A table of mean nearest-neighbour distance and density for crystals that contain bismuth

Here we compare 10 crystals that contain bismuth by their mean nearest-neighbour distance and density. Every value comes from a MACE-MPA-0 calculation in MACE.

| crystal | mean nearest-neighbour distance (Å) | density (g/cm³) |
|---|---|---|
| TlBiS2 (R-3m) | 2.96 | 7.06 |
| Ge2BiSbTe5 (Cm) | 2.87 | 6.20 |
| BiSbS3 (Pmc2_1) | 2.60 | 5.33 |
| Bi4SbIO4 (C2/m) | 2.51 | 9.00 |
| K4Bi2O5 (Amm2) | 2.33 | 4.29 |
| InAg3Bi2O6 (C2/m) | 2.16 | 7.48 |
| NaHfTiBiO6 (F-43m) | 2.14 | 7.18 |
| Li7BiO6 (R3) | 1.96 | 4.07 |
| CrAgMoBiO8 (I-4) | 1.87 | 5.98 |
| TaBiAs2O10 (Pm) | 1.84 | 6.10 |

We find no obvious pattern linking the mean nearest-neighbour distance to the density across the table. Between Li7BiO6, at 4.07 g/cm³, and Bi4SbIO4, at 9.00 g/cm³, lie the densities of all the other crystals.